**Table of calculated defect formation energy, maximum shift of a host atom and outward shift of the neighbours for point defects in crystals that contain silicon**

The table below lists the defect formation energy, maximum shift of a host atom and outward shift of the neighbours of 12 point defects in crystals that contain silicon, calculated at the PET-OMat-S level with UPET 0.3.1.

\begin{tabular}{lrrrrr}
\hline
crystal & crystal structure & defect & defect formation energy (eV) & max. shift of a host atom (Å) & mean outward shift of neighbours (Å) \\
\hline
LaFeSi & P4/nmm & La-on-Fe antisite, cell of 24 atoms & 3.6 & 0.51 & 0.46 \\
Zn2SiGeN4 & Pc & Ge-on-Zn antisite (site 2 of 2), cell of 32 atoms & 2.6 & 0.35 & 0.14 \\
Mg2SiO4 & Imma & Mg vacancy (site 2 of 3), cell of 27 atoms & 8.4 & 0.19 & 0.11 \\
PdPt3Si3Ge & Pm & Si vacancy (next to 2 Pd, 4 Pt and 2 Si), cell of 31 atoms & 1.2 & 0.12 & 0.04 \\
Co3IrSi4 & R3 & Si-on-Co antisite, cell of 32 atoms & 3.6 & 0.20 & 0.03 \\
Ta2W2Si7Ge & Imm2 & Si vacancy (site 4 of 7), cell of 23 atoms & 2.6 & 0.08 & 0.00 \\
YRu2Si2 & I4/mmm & Ru-on-Y antisite, cell of 25 atoms & 4.5 & 0.10 & -0.01 \\
Si3Ge & P3m1 & Si-on-Ge antisite, cell of 36 atoms & -0.1 & 0.04 & -0.04 \\
Ti8Si7Ge & Pmmm & Ti vacancy (site 2 of 4), cell of 31 atoms & 1.6 & 0.12 & -0.05 \\
Si4SnC5 & P3m1 & C vacancy (site 3 of 5), cell of 29 atoms & -0.6 & 0.14 & -0.07 \\
Hf2SiSnO8 & I-4m2 & Hf vacancy (4-fold site), cell of 47 atoms & 16.4 & 0.38 & -0.14 \\
SiGe & P2\_1 & Ge vacancy (site 1 of 8), cell of 31 atoms & 2.7 & 0.44 & -0.33 \\
\hline
\end{tabular}

Of all entries, the La-on-Fe antisite in LaFeSi shows the largest outward shift of the neighbours, 0.46 Å, and the Ge vacancy in SiGe the smallest, −0.33 Å. In this set of crystals, knowing the outward shift of the neighbours gives little indication of the defect formation energy. The defects considered here are neutral, with energies given for atoms exchanged with the pure elements.